**Densities computed for a set of crystals that contain niobium**

The values of densities shown here for 12 crystals that contain niobium were obtained from calculations with PBE, run in VASP. The mean atomic mass is not a result of the calculations, but follows directly from the chemical formula.

| crystal | structure | density (g/cm³) | mean atomic mass (u) |
|---|---|---|---|
| TaNb2AsP2 | Cm | 8.4 | 84 |
| NbMoAs4 | C2/m | 8.1 | 81 |
| Ti2NbAlRu4 | R-3m | 8.7 | 77 |
| TaNb2C3 | I4/mmm | 9.9 | 67 |
| Y4NbBi2SbS14 | C2/m | 4.4 | 65 |
| Nb3RuCN2 | I4mm | 8.4 | 60 |
| NbSi2Ge2C | P3m1 | 5.3 | 51 |
| Nb3WO8 | P2/m | 6.9 | 49 |
| BaSrCa2Nb4O12 | I4mm | 5.4 | 43 |
| ZrNb2Si2N5 | R3m | 6.6 | 40 |
| Ti3Nb2C2N3 | R3m | 6.4 | 40 |
| Nb2AsPO10 | P-4m2 | 4.1 | 32 |

Of all the entries, TaNb2C3 reaches the highest density and Nb2AsPO10 the lowest, with 9.9 g/cm³ and 4.1 g/cm³ respectively. In most pairs of crystals, the one with the higher density also has the higher mean atomic mass. The tendency does not hold for ZrNb2Si2N5 and Y4NbBi2SbS14. Although the density of ZrNb2Si2N5 is higher (6.6 g/cm³ compared with 4.4 g/cm³), its mean atomic mass of 40 u is lower than the 65 u of Y4NbBi2SbS14. The lower density of Y4NbBi2SbS14 compared with ZrNb2Si2N5 comes entirely from the space its atoms occupy. Its volume per atom is 24.7 Å³, while that of ZrNb2Si2N5 is 10.1 Å³, and this difference is large enough to offset the heavier atoms of Y4NbBi2SbS14. Likewise, TaNb2C3 has the higher density when set against TaNb2AsP2, at 9.9 g/cm³ versus 8.4 g/cm³, while its mean atomic mass, at 67 u, is lower than the 84 u of TaNb2AsP2. It may seem surprising that TaNb2AsP2 is less dense than TaNb2C3 while having heavier atoms. The explanation is the volume per atom: 16.5 Å³ for TaNb2AsP2 against 11.3 Å³ for TaNb2C3, which more than makes up for the extra mass. The mean density is 5.5 g/cm³ for the 3 crystals that contain oxygen and 7.4 g/cm³ for all other entries.

Not every crystal in this set has necessarily been made, and some exist only on paper. Calculations of this kind cannot settle whether they can be.